Here are 6 crystals that contain oxygen, and for each one we've got the formation energy, mean nearest-neighbour distance and density, computed with SevenNet-0 using SevenNet 0.13.0.

```
crystal,structure,formation energy (eV/atom),mean nearest-neighbour distance (Å),density (g/cm³)
SnPbO3,cubic perovskite,-1.40,2.2335,8.844
KHf2InO6,P4/mmm,-2.54,2.2085,7.272
TaBrO2,P4/mmm,-2.23,2.1086,6.178
Zr3TiO8,Pmm2,-3.22,2.0137,5.439
SrCaNbSnO6,P4mm,-2.45,2.1513,5.184
Sc2O3,P-3m1,-3.47,2.1139,4.064
```

Roughly speaking, crystals with a higher density tend to have a higher formation energy too. It doesn't hold for KHf2InO6 compared with TaBrO2. Its density is higher (7.272 g/cm³ against 6.178 g/cm³), yet its formation energy, at −2.54 eV/atom, is lower than that of TaBrO2, at −2.23 eV/atom. The range of density runs from 4.064 g/cm³ for Sc2O3 up to 8.844 g/cm³ for SnPbO3.